Listed are 13 crystals of space group Pm with their formation energy and mean nearest-neighbour distance, as calculated with PBEsol in the unnamed code. The mean atomic mass is not a calculated result but follows from the chemical formula.

| crystal | mean atomic mass (u) | formation energy (eV/atom) | mean nearest-neighbour distance (Å) |
|---|---|---|---|
| Bi4Te3Se3 | 145.56 | −0.25 | 2.870 |
| Pt2SiGe | 122.72 | −0.62 | 2.449 |
| Ni2Cu3AgSn2 | 81.66 | −0.04 | 2.582 |
| AlGa2InAs4 | 72.62 | −0.29 | 2.468 |
| MnFeCoNi6Pd3 | 70.09 | −0.02 | 2.480 |
| LaLu2YO6 | 67.38 | −3.51 | 2.222 |
| Ni3PtSi3Ge | 66.01 | −0.56 | 2.319 |
| Ni2Pd2Si3Ge | 60.89 | −0.52 | 2.347 |
| Ni3RuSi3Ge | 54.25 | −0.55 | 2.319 |
| Ni8Si3Ge | 52.20 | −0.55 | 2.309 |
| AlAgS2 | 49.74 | −0.33 | 2.384 |
| Ti4Ni3RuSi4 | 48.41 | −0.88 | 2.394 |
| K2NbVO6 | 31.80 | −2.43 | 1.973 |

A higher formation energy tends to go with a larger mean nearest-neighbour distance. Ni3RuSi3Ge departs from this: its formation energy is higher than that of Ti4Ni3RuSi4 (−0.55 eV/atom against −0.88 eV/atom), yet its mean nearest-neighbour distance is smaller (2.319 Å against 2.394 Å). A second deviation occurs between Ni2Pd2Si3Ge and Pt2SiGe, where the higher formation energy belongs to Ni2Pd2Si3Ge (−0.52 eV/atom against −0.62 eV/atom) but the mean nearest-neighbour distance of Ni2Pd2Si3Ge, 2.347 Å, is smaller than that of Pt2SiGe, 2.449 Å. Among these crystals the formation energy is highest for MnFeCoNi6Pd3 (−0.02 eV/atom) and lowest for LaLu2YO6 (−3.51 eV/atom).